Electron affinity and band gap of films that contain gallium

For 16 films that contain gallium, the electron affinity and band gap given below were calculated with r2SCAN, using GPAW 26.7.0.

| crystal | crystal structure | film | electron affinity (eV) | band gap (eV) |
|---|---|---|---|---|
| GaIn2Sb3(010) | Imm2 | 20.3 Å | 4.2 | 0.5 |
| AlGaS3(010) | Cc | 9.6 Å | 4.3 | 2.4 |
| GaAlSb2(010) | Pmc2_1 | 15.0 Å | 4.0 | 0.9 |
| GaInSb2(11-20) | R3m | 8.9 Å | 3.9 | 0.9 |
| AlGa2SbAs2(100) | I-4m2 | 4.1 Å | 3.8 | 1.4 |
| GaInAs2(11-20) | R3m | 4.2 Å | 3.5 | 1.9 |
| GaCuS2(110) | I-42d | 3.8 Å | 3.3 | 2.6 |
| AlGaSbAs(11-20) | P3m1 | 8.4 Å | 3.9 | 1.4 |
| GaP(110) | zinc blende | 9.7 Å | 4.3 | 1.3 |
| GaIn2SbAs2(010) | Imm2 | 19.3 Å | 4.1 | 0.7 |
| Ga2AsP(11-20) | R3m | 6.0 Å | 4.8 | 0.6 |
| AlGa2Sb3(100) | Imm2 | 4.3 Å | 3.8 | 1.4 |
| Ga3AlAs4(11-20) | P3m1 | 4.0 Å | 3.7 | 2.2 |
| Ga2BAs3(11-20) | P3m1 | 5.8 Å | 5.0 | 0.3 |
| AgGaS2(110) | I-42d | 6.0 Å | 3.8 | 2.4 |
| GaTlSe2(100) | I4/mcm | 8.0 Å | 4.9 | 1.2 |

The electron affinity is largest for Ga2BAs3(11-20), at 5.0 eV, and smallest for GaCuS2(110), at 3.3 eV. Crystals with a larger band gap generally have a smaller electron affinity. Contrary to this tendency, the electron affinity of AlGaS3(010) (4.3 eV) is larger than that of GaInSb2(11-20) (3.9 eV), even though the band gap of AlGaS3(010) (2.4 eV) is larger than that of GaInSb2(11-20) (0.9 eV).